For 8 point defects in crystals that contain sulfur, the maximum gap near the Fermi level, change in volume per atom and distance to the site's neighbours listed here come from calculations with HSE06+D3, carried out in VASP 6.6.1.

| crystal | crystal structure | defect | max. gap near the Fermi level (eV) | change in volume (%) | mean distance to neighbours (Å) |
|---|---|---|---|---|---|
| Sb2AsS2 | C2/m | In-doped, cell of 30 atoms | 1.0 | 0.747 | 2.57 |
| Sb2S3 | Pnma | Se-doped, cell of 40 atoms | 1.8 | 0.771 | 2.65 |
| GaS | R-3m | 12.5% Al | 2.6 | 0.117 | 2.34 |
| HgS | P3_221 | 8.33% Cd | 2.3 | -2.695 | 2.49 |
| SnS2 | P6_3mc | 25% Se | 1.1 | -1.594 | 2.51 |
| Bi2Te2S | R-3m | Sb-doped, cell of 35 atoms | 0.8 | -0.230 | 2.98 |
| SiS2 | CdI2 type | 3.12% Se | 2.1 | 0.666 | 2.41 |
| P2S7 | P-1 | Sb-doped, cell of 36 atoms | 1.7 | 1.734 | 2.49 |

Broadly speaking, a larger distance to the site's neighbours goes hand in hand with a smaller maximum gap near the Fermi level in this table. The trend does not always hold. Se-doped Sb2S3 has a larger distance to the site's neighbours than SnS2 with 25% Se (2.65 Å against 2.51 Å), yet its maximum gap near the Fermi level is larger: 1.8 eV compared with 1.1 eV.